## Crystals of space group Pm: calculated mean nearest-neighbour distance and effective electron mass

The table lists the mean nearest-neighbour distance and effective electron mass of 8 crystals of space group Pm, as calculated with r2SCAN in VASP.

| crystal | mean nearest-neighbour distance (Å) | electron mass (mₑ) |
|---|---|---|
| HfSi2GeO8 | 1.832 | 0.65 |
| Si2GeSn3N8 | 1.841 | 0.26 |
| SiGe2Sn3N8 | 1.861 | 0.21 |
| HfSi7C8 | 1.896 | 0.43 |
| YSc3Al2N6 | 2.030 | 0.53 |
| AlGa2As3 | 2.453 | 0.08 |
| Mg3Zn2Cd3Se8 | 2.529 | 0.15 |
| In8As5P3 | 2.590 | 0.03 |

A tendency is seen for the mean nearest-neighbour distance to fall as the effective electron mass rises: a larger effective electron mass mostly goes with a smaller mean nearest-neighbour distance. One exception is given by YSc3Al2N6, whose effective electron mass (0.53 mₑ) is larger than that of Si2GeSn3N8 (0.26 mₑ) while its mean nearest-neighbour distance (2.030 Å) is larger than that of Si2GeSn3N8 (1.841 Å). The smallest mean nearest-neighbour distance was calculated for HfSi2GeO8 and the largest for In8As5P3, with values of 1.832 Å and 2.590 Å respectively.